Here we have calculated the Young's modulus, Poisson's ratio and density for 13 crystals that contain iodine, using PET-MAD-S 1.6+D3(BJ) as the method and UPET as the program, and collected the results in a table.

| crystal | Young's modulus (GPa) | Poisson's ratio | density (g/cm³) |
|---|---|---|---|
| ScSbI6 (R3) | 19 | 0.235 | 4.88 |
| Sb2SeSI2 (Pmn2_1) | 28 | 0.271 | 5.43 |
| CdHgI4 (P-4m2) | 15 | 0.322 | 5.63 |
| MgI2 (R-3m) | 28 | 0.239 | 4.54 |
| HgH4C3I2N (P-1) | 11 | 0.309 | 4.33 |
| I3ClF12 (Cm) | 20 | 0.334 | 4.11 |
| SnPb3I8 (P2/m) | 18 | 0.275 | 5.76 |
| CaCdI4 (P2/m) | 21 | 0.261 | 4.86 |
| BiSbS2I2 (Pmc2_1) | 29 | 0.277 | 5.89 |
| Mg3ZnI8 (P-3m1) | 28 | 0.240 | 4.81 |
| BiSbI6 (R3) | 18 | 0.242 | 5.46 |
| MgZn3I8 (P-3m1) | 28 | 0.265 | 5.34 |
| HfSnI8 (P2) | 20 | 0.239 | 5.46 |

For these crystals, the Poisson's ratio varies without any clear link to the density. If we sort the table by density, BiSbS2I2 comes out on top with 5.89 g/cm³, and I3ClF12 sits at the bottom with 4.11 g/cm³.